Films that contain selenium: band gap and electron affinity

The table lists the band gap and electron affinity of 10 films that contain selenium. All values were calculated with PBE+D3(BJ) in CP2K.

```json
[
  {"crystal": "ZnCdSeS(11-20)", "crystal structure": "R3m", "film": "4.1 Å", "band gap (eV)": 2.23, "electron affinity (eV)": 3.70},
  {"crystal": "RbLuSe2(11-20)", "crystal structure": "R-3m", "film": "6.2 Å", "band gap (eV)": 1.51, "electron affinity (eV)": 2.43},
  {"crystal": "Ga2Se3(010)", "crystal structure": "Cc", "film": "5.8 Å", "band gap (eV)": 1.44, "electron affinity (eV)": 3.92},
  {"crystal": "AlAgSeS(010)", "crystal structure": "Cc", "film": "12.5 Å", "band gap (eV)": 1.80, "electron affinity (eV)": 4.07},
  {"crystal": "ZnCdTeSe(110)", "crystal structure": "–", "film": "9 Å, Se at the surface", "band gap (eV)": 1.27, "electron affinity (eV)": 4.16},
  {"crystal": "LaBiSe2O(100)", "crystal structure": "P4/nmm", "film": "8.2 Å", "band gap (eV)": 0.69, "electron affinity (eV)": 4.21},
  {"crystal": "BiSb3Te4Se2(010)", "crystal structure": "Cm", "film": "4.2 Å", "band gap (eV)": 1.23, "electron affinity (eV)": 3.51},
  {"crystal": "CdSe(10-10)", "crystal structure": "wurtzite", "film": "14.9 Å", "band gap (eV)": 1.07, "electron affinity (eV)": 4.59},
  {"crystal": "Rb2Se(111)", "crystal structure": "antifluorite", "film": "13.8 Å", "band gap (eV)": 1.73, "electron affinity (eV)": 1.23},
  {"crystal": "Hg2TeSe(110)", "crystal structure": "Pmc2_1", "film": "11.6 Å", "band gap (eV)": 0.39, "electron affinity (eV)": 4.70}
]
```

Band gap and electron affinity tend to move in opposite directions. Where the band gap is larger, the electron affinity is usually smaller. An example against the trend is AlAgSeS(010). Its band gap of 1.80 eV exceeds the 1.23 eV of BiSb3Te4Se2(010). Its electron affinity of 4.07 eV is nonetheless larger than that of BiSb3Te4Se2(010), which is 3.51 eV. Another exception is found for ZnCdSeS(11-20) and RbLuSe2(11-20). The band gap of ZnCdSeS(11-20) is larger, at 2.23 eV compared with 1.51 eV for RbLuSe2(11-20). Yet the electron affinity of ZnCdSeS(11-20) is larger, at 3.70 eV compared with 2.43 eV. The electron affinity of Hg2TeSe(110) is the largest in this set, at 4.70 eV. At the other end, Rb2Se(111) has an electron affinity of 1.23 eV.